**Table of densities of states near the Fermi level: crystals of space group R3m**

Below are 17 crystals of space group R3m. Their densities of states near the Fermi level come from r2SCAN+rVV10 calculations run in VASP. Before these calculations, the structures had been relaxed with PBE+D3(BJ). Mean atomic masses are given for comparison. They follow from the formula and are not an output of the calculations.

| crystal | mean atomic mass (u) | DOS within 0.2 eV of the Fermi level (states/eV per atom) |
|---|---|---|
| VSiBC | 25.46 | 0.38 |
| VGeBC | 36.60 | 0.55 |
| AlCuBrN | 46.11 | 0.35 |
| VSnBC | 48.12 | 0.47 |
| Nb2SeS3 | 60.16 | 0.85 |
| VGaGe2 | 66.48 | 0.65 |
| ReMoS4 | 68.40 | 0.62 |
| NbMoSe2S2 | 68.49 | 0.43 |
| InCuAsCl | 72.18 | 0.34 |
| MoSnSe2S2 | 72.79 | 0.22 |
| SnSeS | 76.58 | 0.28 |
| GaInTeSe2 | 94.02 | 0.20 |
| GaSbTe3 | 114.86 | 0.28 |
| InAuTeS | 117.86 | 0.05 |
| Hg2AsCl | 127.89 | 0.15 |
| Hg2AsI | 150.75 | 0.06 |
| SnPbBi2 | 185.97 | 0.28 |

Crystals with a higher mean atomic mass mostly have a lower density of states near the Fermi level, though not in every case. This does not hold for VGaGe2 against VSiBC. With 66.48 u its mean atomic mass is higher than the 25.46 u of VSiBC, but its density of states near the Fermi level is higher: 0.65 states/eV per atom compared with 0.38 states/eV per atom. The 3 crystals that contain tellurium have a mean density of states near the Fermi level of 0.18 states/eV per atom, the others one of 0.40 states/eV per atom.